# Computed maximum zone-centre phonon frequency without LO shift, volume per atom and longitudinal speed of sound of selected crystals that contain indium

The following entries cover 10 crystals that contain indium. Their maximum zone-centre phonon frequency without LO shift, volume per atom and longitudinal speed of sound are calculated values, obtained with PBE in VASP.

| crystal | structure | max. phonon at Γ, no LO shift (cm⁻¹) | volume per atom (Å³) | longitudinal speed of sound (km/s) |
|---|---|---|---|---|
| GaIn3Sb3P | Pmm2 | 268.77 | 32.209 | 3.7 |
| Al2InSb2As | Cm | 326.11 | 29.687 | 4.4 |
| LaIn3 | Cu3Au type | 135.34 | 27.553 | 3.5 |
| In5AsP4 | I-4m2 | 313.25 | 27.057 | 4.5 |
| Ga2In3AsP4 | R3m | 345.24 | 24.805 | 4.9 |
| In3Au | P4/mmm | 96.95 | 24.670 | 2.2 |
| InAs | rock salt | 107.40 | 23.806 | 3.8 |
| InBP2 | P-4m2 | 627.93 | 18.070 | 6.2 |
| Zn2In2O5 | P6_3/mmc | 649.24 | 13.474 | 5.6 |
| YIn4N5 | I4/m | 515.44 | 13.420 | 6.0 |

The longitudinal speed of sound is highest for InBP2 and lowest for In3Au, the two values being 6.2 km/s and 2.2 km/s. A higher maximum zone-centre phonon frequency without LO shift generally goes with a higher longitudinal speed of sound in this table, with some exceptions. One exception is GaIn3Sb3P: its maximum zone-centre phonon frequency without LO shift of 268.77 cm⁻¹ is higher than the 107.40 cm⁻¹ of InAs, but its longitudinal speed of sound, 3.7 km/s, is lower than that of InAs, 3.8 km/s.